**Crystals of space group Fm-3m: band gaps**

I calculated the band gaps of 11 crystals of space group Fm-3m with LDA, using VASP, and collected the results in the following table. All crystals had first been relaxed with r2SCAN, and these structures were then used for the calculations. No calculation was needed for the mean atomic mass, as it was obtained from the formula of each crystal.

| crystal | mean atomic mass (u) | band gap (eV) |
|---|---|---|
| Ca2SiGeO6 | 28 | 2.1 |
| Cs2ZrCl6 | 63 | 3.5 |
| Rb2SeBr6 | 81 | 1.5 |
| HfSnPb2O6 | 81 | 2.5 |
| Cs2SeBr6 | 92 | 1.7 |
| ZrRuPb2O6 | 70 | 0.0 |
| Ba2SiGeO6 | 47 | 0.2 |
| Sr2GaOsO6 | 53 | 0.0 |
| Ba2GaOsO6 | 63 | 0.0 |
| Sr2SiGeO6 | 37 | 1.3 |
| Cs3AlF6 | 54 | 6.2 |

Going down the group in the series Ca2SiGeO6 2.1 eV, Sr2SiGeO6 1.3 eV, Ba2SiGeO6 0.2 eV, the band gap fell each time. I looked for a link between mean atomic mass and band gap but found none that was clear in these data. Splitting the table into the 3 crystals that contain caesium and the rest gave a mean band gap of 3.8 eV for the first group and 1.0 eV for the second. Sr2GaOsO6 (53 u) and Cs3AlF6 (54 u) were nearly matched in mean atomic mass, but not in band gap, where Sr2GaOsO6 had 0.0 eV and Cs3AlF6 had 6.2 eV.

Calculations like these said nothing about whether the crystals can all be made. Some of them have never been more than paper structures.